**Crystals of space group Pnnm that contain carbon: volume per atom and lattice parameter c**

The table lists the volume per atom and lattice parameter c of 6 crystals of space group Pnnm that contain carbon, calculated with MACE-MPA-0 in MACE. Mean atomic masses come from the chemical formulas, not from the calculations.

| crystal | mean atomic mass (u) | volume per atom (Å³) | c (Å) |
|---|---|---|---|
| W2C | 126.6 | 12.64 | 3.0178 |
| Ta2C | 124.6 | 13.91 | 3.1305 |
| Mo2C | 68.0 | 12.35 | 3.0090 |
| Nb2C | 65.9 | 14.03 | 3.1154 |
| Co2C | 43.3 | 9.15 | 2.8561 |
| MgB2C2 | 14.0 | 9.13 | 2.7662 |

In most cases, a crystal with a larger lattice parameter c also has a larger volume per atom. Ta2C has a larger lattice parameter c than Nb2C (3.1305 Å against 3.1154 Å). Its volume per atom, at 13.91 Å³, is nevertheless smaller than the 14.03 Å³ of Nb2C. Of the crystals listed, Ta2C has the largest lattice parameter c, at 3.1305 Å, and MgB2C2 the smallest, at 2.7662 Å.